This report covers 13 crystals that contain cadmium. For each of them I calculated the minimum optical phonon frequency and Debye temperature with LDA in CP2K 2026.2, and the table gives the values.

| crystal | structure | min. optical phonon at Γ (cm⁻¹) | elastic Debye temperature (K) |
|---|---|---|---|
| CdPbSeS | R3m | 64.24 | 198.3 |
| CdO | wurtzite | 52.12 | 201.0 |
| CdSiAs2 | I-42d | 47.61 | 302.3 |
| CdS | wurtzite | 40.98 | 221.4 |
| ZnCd2Te3 | Imm2 | 37.38 | 185.3 |
| ZnCdTe2 | P3m1 | 33.84 | 192.0 |
| CdSe | wurtzite | 32.75 | 185.4 |
| Cd2TeS | R3m | 32.54 | 185.1 |
| Cd2TeSe | R3m | 30.17 | 173.4 |
| CdHgTeS | Pmm2 | 25.57 | 159.3 |
| CaCdHg6S8 | P-42m | 20.00 | 160.2 |
| Cd4HgTe5 | R3m | 18.84 | 159.9 |
| CdHg2Te2S | P3m1 | 17.32 | 150.2 |

Broadly, a crystal with a higher minimum optical phonon frequency also has a higher Debye temperature in these results. The trend fails for CdPbSeS and CdSiAs2. CdPbSeS leads in minimum optical phonon frequency, 64.24 cm⁻¹ to 47.61 cm⁻¹, and yet its Debye temperature of 198.3 K is lower than the 302.3 K of CdSiAs2. Among the crystals that contain mercury, 4 in all, the minimum optical phonon frequency averages 20.43 cm⁻¹, against 41.29 cm⁻¹ for the others. Among these results, CdHg2Te2S has the lowest minimum optical phonon frequency (17.32 cm⁻¹) and CdPbSeS the highest minimum optical phonon frequency (64.24 cm⁻¹).